We report calculated Debye temperature, density, formation energy and shear modulus for 13 crystals that contain selenium. Calculations used SevenNet-l3i5 in SevenNet 0.13.0.

```
crystal             elastic Debye temperature (K)  density (g/cm³)  formation energy (eV/atom)  shear modulus (GPa)
Mg2Cd2TeSe3 (Pmm2)                            197             4.41                      -0.857                 14.8
Al2TeSeS (Cc)                                 219             3.43                      -0.811                 14.0
Ag2SiSe3 (Cmc2_1)                             159             5.23                      -0.271                 10.1
SnSe2 (Fd-3m)                                 170             5.38                      -0.336                 13.2
GaInTeSe (P2/m)                               186             6.00                      -0.310                 17.0
InTlSeS (R3m)                                 180             6.78                      -0.521                 17.5
ThFeSe3 (Cmcm)                                245             8.49                      -1.068                 34.1
Ge8Te3Se2S3 (C2/m)                            249             5.36                      -0.139                 25.2
Mg5TeSe2S2 (Imm2)                             273             2.95                      -1.224                 17.6
Au2Se3 (Fdd2)                                 119             8.47                      -0.029                  9.1
ZnCu2GeTe2Se2 (P1)                            212             5.61                      -0.278                 19.2
Hg5Te4Se (I-4m2)                              129             7.41                      -0.176                 12.0
Zn5Te4Se (I-4m2)                              211             5.37                      -0.523                 20.1
```

A higher shear modulus is mostly accompanied by a higher Debye temperature. Compared with Al2TeSeS, InTlSeS has a higher shear modulus (17.5 GPa against 14.0 GPa), while its Debye temperature is lower (180 K against 219 K).

ThFeSe3 and Mg5TeSe2S2 also depart from the trend. ThFeSe3 has the higher shear modulus (34.1 GPa against 17.6 GPa), but its Debye temperature is lower than that of Mg5TeSe2S2 (245 K against 273 K). Averaged over the 4 crystals that contain sulfur, the Debye temperature is 230 K. The other crystals average 181 K. The Debye temperature of Mg5TeSe2S2, 273 K, is the maximum of the set. The minimum, 119 K, belongs to Au2Se3.